This covers 8 crystals of three elements. For each one the table gives volume per atom and formation energy, calculated with PBE in VASP 6.6.1.

```
crystal	structure	volume per atom (Å³)	formation energy (eV/atom)
ScB3N4	P-43m	7.9	-0.619
Ti2TaRu3	P4/mmm	15.0	-0.612
Rb3NaO12	I-42m	18.6	-0.580
NdNi4B	P6/mmm	12.8	-0.425
TbAlFe	Amm2	18.2	-0.279
MnPdAs	P-62m	16.0	-0.245
Ag4SO	P-43m	22.2	-0.103
Tm3Mn4Cd4	Immm	21.4	0.105
```

Of all these crystals, Tm3Mn4Cd4 has the highest formation energy and ScB3N4 the lowest. The values are 0.105 eV/atom and -0.619 eV/atom. There is a rough trend. A higher formation energy mostly comes with a larger volume per atom. Rb3NaO12 and MnPdAs are a counterexample. With -0.245 eV/atom against -0.580 eV/atom, MnPdAs has the higher formation energy. But its volume per atom is smaller: 16.0 Å³, against 18.6 Å³ for Rb3NaO12. ScB3N4 and Ti2TaRu3 have nearly the same formation energy, -0.619 eV/atom and -0.612 eV/atom. Their volumes per atom differ clearly: 7.9 Å³ against 15.0 Å³.